The table lists minimum direct gap, formation energy and effective electron mass for 12 crystals that contain zirconium, calculated with PBEsol in Quantum ESPRESSO 7.5.

```
crystal         structure  minimum direct gap (eV)  formation energy (eV/atom)  electron mass (mₑ)
ZrHf2Si3O12            P1                    4.739                       −3.07                0.58
Zr2HfSnO8           P-4m2                    2.526                       −3.04                0.45
ZrSiGePbO8             P2                    1.623                       −2.09                0.36
KLaZr2O6            Fm-3m                    2.748                       −3.17                2.01
Zr3Hf2O10          I4/mmm                    3.537                       −3.54                0.86
ZrSi5N8                Pm                    2.703                       −1.17                1.10
PbZrO3               Pnma                    2.624                       −2.56                0.39
BaSc2ZrO6          P2_1/c                    3.241                       −3.28                1.07
SrZr2Nb2Pb2O12       R-3m                    2.225                       −2.70                0.54
Zr2Hf3O10          I4/mmm                    3.564                       −3.56                0.96
SrCaZr2O6            Amm2                    3.847                       −3.31                0.84
CaSc2ZrO6          P2_1/c                    3.286                       −3.33                1.40
```

At the top in minimum direct gap stands ZrHf2Si3O12 with 4.739 eV, at the bottom ZrSiGePbO8 with 1.623 eV. A larger minimum direct gap mostly comes with a lower formation energy. Not every pair follows the rule. The minimum direct gap of ZrHf2Si3O12 is larger than that of CaSc2ZrO6, 4.739 eV against 3.286 eV, yet its formation energy, −3.07 eV/atom, is higher than that of CaSc2ZrO6, −3.33 eV/atom. A further exception involves ZrSi5N8 and SrZr2Nb2Pb2O12. Of the two, ZrSi5N8 has the larger minimum direct gap (2.703 eV versus 2.225 eV) and yet the higher formation energy (−1.17 eV/atom versus −2.70 eV/atom).